## A computational survey of elastic constant C12 and elastic constant C11 in crystals of space group R3m

I calculated the elastic constant C12 and elastic constant C11 of 9 crystals of space group R3m with rVV10 in the unnamed code and list the results in the table below.

| crystal | C12 (GPa) | C11 (GPa) |
|---|---|---|
| BN | 188.61 | 867 |
| In2SeS | 22.39 | 66 |
| Sb2TeSe2 | 22.86 | 82 |
| InBiS3 | 49.74 | 78 |
| BiSbTeSe2 | 24.68 | 76 |
| ReTeS | 23.27 | 102 |
| TeCO | 5.00 | 13 |
| InSbSe3 | 39.11 | 73 |
| GaInSe2 | 21.40 | 70 |

I observe a tendency for the elastic constant C12 to increase along with the elastic constant C11, with some exceptions. An exception: Sb2TeSe2 has a higher elastic constant C11 than InSbSe3 (82 GPa against 73 GPa), yet its elastic constant C12 of 22.86 GPa is lower than the 39.11 GPa of InSbSe3. ReTeS is a further exception: its elastic constant C11 is higher than that of InBiS3 (102 GPa against 78 GPa), yet its elastic constant C12 is lower than that of InBiS3 (23.27 GPa against 49.74 GPa).